## Calculated density and volume per atom for crystals that contain nickel

Below are density and volume per atom of 12 crystals that contain nickel. None of the values is measured. They were computed in UPET with PET-MAD-S 1.6. The formula determines the mean atomic mass. No calculation was involved.

| crystal | structure | density (g/cm³) | mean atomic mass (u) | volume per atom (Å³) |
|---|---|---|---|---|
| NiAg2Sn | F-43m | 9.92 | 98.3 | 16.45 |
| Ni4SiGe3 | Pm | 7.70 | 60.1 | 12.96 |
| NiPd2PtSi4 | Pm | 8.49 | 72.4 | 14.16 |
| Ni3Cu3Sn2 | Pm | 9.54 | 75.5 | 13.14 |
| GaNiPdAs | Pmn2_1 | 8.66 | 77.4 | 14.85 |
| FeNiB2 | P2_1/m | 7.29 | 34.0 | 7.76 |
| TiNiSi2 | Pmn2_1 | 5.29 | 40.7 | 12.77 |
| ZnNi | P4/mmm | 8.96 | 62.0 | 11.49 |
| CoNi4Cu5 | P-6m2 | 9.39 | 61.1 | 10.81 |
| AlNi | CsCl type | 6.06 | 42.8 | 11.73 |
| Co2NiSi6 | P-3m1 | 5.05 | 38.3 | 12.60 |
| NiCu2O4 | I4_1/a | 6.20 | 35.7 | 9.56 |

The largest volume per atom belongs to NiAg2Sn, at 16.45 Å³. The smallest belongs to FeNiB2, at 7.76 Å³. The trend is positive. A higher mean atomic mass usually comes with a larger volume per atom. ZnNi and TiNiSi2 form an exception. ZnNi has a higher mean atomic mass (62.0 u against 40.7 u). Its volume per atom is smaller all the same (11.49 Å³ against 12.77 Å³). CoNi4Cu5 and Co2NiSi6 form another exception. CoNi4Cu5 has the higher mean atomic mass, at 61.1 u against 38.3 u. Yet its volume per atom is smaller, at 10.81 Å³ against 12.60 Å³.